**Results for crystals of three elements: maximum zone-centre phonon frequency without LO shift, minimum optical phonon frequency and volume per atom**

This table summarises the maximum zone-centre phonon frequency without LO shift, minimum optical phonon frequency and volume per atom of 7 crystals of three elements. Each value comes from a PBEsol calculation run in VASP.

| crystal | structure | max. phonon at Γ, no LO shift (cm⁻¹) | min. optical phonon at Γ (cm⁻¹) | volume per atom (Å³) |
|---|---|---|---|---|
| VInO4 | I4_1/a | 812 | 128.18 | 10.922 |
| AlRh2Ir | P4/mmm | 320 | 123.39 | 13.581 |
| NaLaS2 | R-3m | 242 | 114.91 | 24.758 |
| Ca3SeS2 | P-6m2 | 320 | 105.13 | 23.567 |
| SnPb2O6 | C2/m | 611 | 79.49 | 12.841 |
| Ca2NF | P-3m1 | 520 | −47.52 | 15.377 |
| Al2PN | P4/mmm | 546 | −286.38 | 12.427 |

Crystals with a higher maximum zone-centre phonon frequency without LO shift generally have a smaller volume per atom, although the trend is not without exceptions. Compare SnPb2O6 with Al2PN: the former has the higher maximum zone-centre phonon frequency without LO shift, at 611 cm⁻¹ against 546 cm⁻¹, but its volume per atom of 12.841 Å³ is larger than the 12.427 Å³ of Al2PN. At 812 cm⁻¹, the maximum zone-centre phonon frequency without LO shift of VInO4 is the highest in the set. At the other end, NaLaS2 has a maximum zone-centre phonon frequency without LO shift of 242 cm⁻¹. Should any phonon frequency in the table be negative, it is to be read as imaginary, and the structure is then not stable in this form.